Band gaps across crystals of space group R3m that contain oxygen

This table holds calculated values of the band gaps for 14 crystals of space group R3m that contain oxygen. The calculations were done in GPAW at the PBEsol level. The crystal structures used here had been relaxed beforehand with PBE. We should keep in mind that the mean atomic mass comes from the formula alone, not from the calculations.

| crystal | band gap (eV) | mean atomic mass (u) |
|---|---|---|
| Si3GeO8 | 4.624 | 23.74 |
| Li2FeCo3O8 | 0.000 | 26.75 |
| Li2Co3NiO8 | 0.000 | 26.95 |
| KNbO3 | 2.399 | 36.00 |
| Ga2NiO4 | 0.000 | 37.45 |
| InGaZnO4 | 1.002 | 44.85 |
| BaTiO3 | 2.562 | 46.64 |
| ZnCdO2 | 0.000 | 52.45 |
| AlBiO3 | 2.470 | 56.79 |
| PbTiO3 | 2.361 | 60.61 |
| BiFeO3 | 0.713 | 62.56 |
| Zr3Ti2Pb5O15 | 2.618 | 65.82 |
| CaBi2O4 | 1.504 | 74.58 |
| BaHfO2 | 0.000 | 86.95 |

We find no clear connection between the band gap and the mean atomic mass in these crystals. Averaged over the 3 crystals that contain titanium, the band gap is 2.514 eV, compared with 1.156 eV for the remaining crystals. It is worth remembering that not all crystals considered here are known to be makeable. Calculations of this kind cannot settle that, and some exist only on paper.